## Distance to the site's neighbours and change in volume per atom of point defects in crystals that contain bismuth

Calculations with MACE-MPA-0 in MACE give the distance to the site's neighbours and change in volume per atom of the 11 point defects in crystals that contain bismuth shown in the table.

```
crystal,crystal structure,defect,mean distance to neighbours (Å),change in volume (%)
Bi2Te,P-3m1,"Fe-doped, cell of 36 atoms",2.707,-3.42
DyBi2ClO4,P4/mmm,"Zn-doped, cell of 32 atoms",2.013,-1.33
BaBiO3,C2/m,8.33% N,2.185,-0.68
Si3Bi2O9,P6_3/m,"H-doped, cell of 28 atoms",1.656,-0.61
RbBi2,cubic Laves,6.25% Cd,3.251,-0.32
La5Bi3,P6_3/mcm,8.33% Sn,3.542,-0.14
InBBiAs,R3m,25% Se,2.407,0.70
LuScPt2Bi2,R3m,"Zn-doped, cell of 24 atoms",2.920,0.95
NaTi2BiO6,R3,"Sb-doped, cell of 40 atoms",1.988,1.03
CuBiTeO,P4/nmm,"Zn-doped, cell of 32 atoms",2.828,1.12
Ag2BiO3,Pc,"Hg-doped, cell of 24 atoms",2.079,1.65
```

The largest distance to the site's neighbours, 3.542 Å, belongs to La5Bi3 with 8.33% Sn, the smallest, 1.656 Å, to H-doped Si3Bi2O9. The change in volume per atom of these crystals shows no clear dependence on their distance to the site's neighbours. The distance to the site's neighbours of Zn-doped DyBi2ClO4 (2.013 Å) is close to that of Sb-doped NaTi2BiO6 (1.988 Å), while the change in volume per atom is -1.33 % and 1.03 % respectively. The 6 crystals that contain oxygen have a mean distance to the site's neighbours of 2.125 Å, the others one of 2.965 Å.